Calculations with PBEsol in VASP 6.6.1 gave the density, formation energy and mean nearest-neighbour distance of the 11 crystals that contain molybdenum in this table.

```json
[
  {"crystal": "AlWMo3S8 (R3m)", "density (g/cm³)": 5.6, "formation energy (eV/atom)": -0.8991, "mean nearest-neighbour distance (Å)": 2.3089},
  {"crystal": "ReMo4 (C2/m)", "density (g/cm³)": 12.5, "formation energy (eV/atom)": 0.0311, "mean nearest-neighbour distance (Å)": 2.6842},
  {"crystal": "ZrHfMo2N4 (C2)", "density (g/cm³)": 10.1, "formation energy (eV/atom)": -1.1869, "mean nearest-neighbour distance (Å)": 2.1647},
  {"crystal": "NbW2Mo3 (C2/m)", "density (g/cm³)": 13.1, "formation energy (eV/atom)": -0.0568, "mean nearest-neighbour distance (Å)": 2.7269},
  {"crystal": "TaNb2MoAs4 (Pmm2)", "density (g/cm³)": 9.4, "formation energy (eV/atom)": -0.5909, "mean nearest-neighbour distance (Å)": 2.5840},
  {"crystal": "NbPtMo2 (P4/mmm)", "density (g/cm³)": 12.7, "formation energy (eV/atom)": -0.1706, "mean nearest-neighbour distance (Å)": 2.7522},
  {"crystal": "WMoSi4 (Cmmm)", "density (g/cm³)": 8.1, "formation energy (eV/atom)": -0.5272, "mean nearest-neighbour distance (Å)": 2.5913},
  {"crystal": "WMo2N3 (Cm)", "density (g/cm³)": 11.7, "formation energy (eV/atom)": -0.5636, "mean nearest-neighbour distance (Å)": 2.1537},
  {"crystal": "MoSeO4 (Cmmm)", "density (g/cm³)": 5.8, "formation energy (eV/atom)": -1.1639, "mean nearest-neighbour distance (Å)": 1.9827},
  {"crystal": "Ti3MoSi3Ge (Pmm2)", "density (g/cm³)": 5.7, "formation energy (eV/atom)": -0.4776, "mean nearest-neighbour distance (Å)": 2.5499},
  {"crystal": "ZrMo2O8 (C2/m)", "density (g/cm³)": 3.8, "formation energy (eV/atom)": -2.4273, "mean nearest-neighbour distance (Å)": 1.7946}
]
```

The highest density belongs to NbW2Mo3, at 13.1 g/cm³, and the lowest density to ZrMo2O8, at 3.8 g/cm³. Where the density is higher, the mean nearest-neighbour distance tends to be larger as well. The tendency does not hold for WMo2N3 against WMoSi4. With a density of 11.7 g/cm³ against 8.1 g/cm³, WMo2N3 still has a mean nearest-neighbour distance of 2.1537 Å, which is smaller than the 2.5913 Å of WMoSi4. Compare MoSeO4 (density 5.8 g/cm³, mean nearest-neighbour distance 1.9827 Å) with Ti3MoSi3Ge (density 5.7 g/cm³, mean nearest-neighbour distance 2.5499 Å): close in density, clearly apart in mean nearest-neighbour distance. For the 3 crystals that contain niobium, the mean density is 11.7 g/cm³. For the rest it is 7.9 g/cm³.